Below are the estimated Vickers hardness and density for 13 crystals that contain phosphorus. I computed every value with PBE in the unnamed code.

| crystal | structure | estimated Vickers hardness (GPa) | density (g/cm³) |
|---|---|---|---|
| In4P3N | P-43m | 4.9 | 5.00 |
| GaIn2As2P | P3m1 | 4.5 | 5.00 |
| GaIn3As2P2 | Fmm2 | 4.7 | 4.92 |
| AlIn5SbAs3P2 | P1 | 4.1 | 4.92 |
| In3BAs2P2 | R3m | 4.2 | 4.88 |
| Ga2SbP | Pmc2_1 | 5.5 | 4.84 |
| Al2In4As5P | P1 | 4.6 | 4.75 |
| Al2In4SbAs3P2 | P1 | 4.4 | 4.68 |
| Al2Ga3As4P | R3m | 6.3 | 4.28 |
| GaP | wurtzite | 7.6 | 4.01 |
| B2PN | P3m1 | 27.8 | 3.12 |
| B3P2N | Cmc2_1 | 29.5 | 3.12 |
| Al5GaP6 | P31m | 7.0 | 2.59 |

I see a tendency for the density to be lower where the estimated Vickers hardness is higher. One exception is In4P3N: its estimated Vickers hardness is higher than that of Al2In4SbAs3P2 (4.9 GPa against 4.4 GPa), yet its density is higher (5.00 g/cm³ against 4.68 g/cm³). The 7 crystals that contain indium have a mean density of 4.88 g/cm³, the others one of 3.66 g/cm³.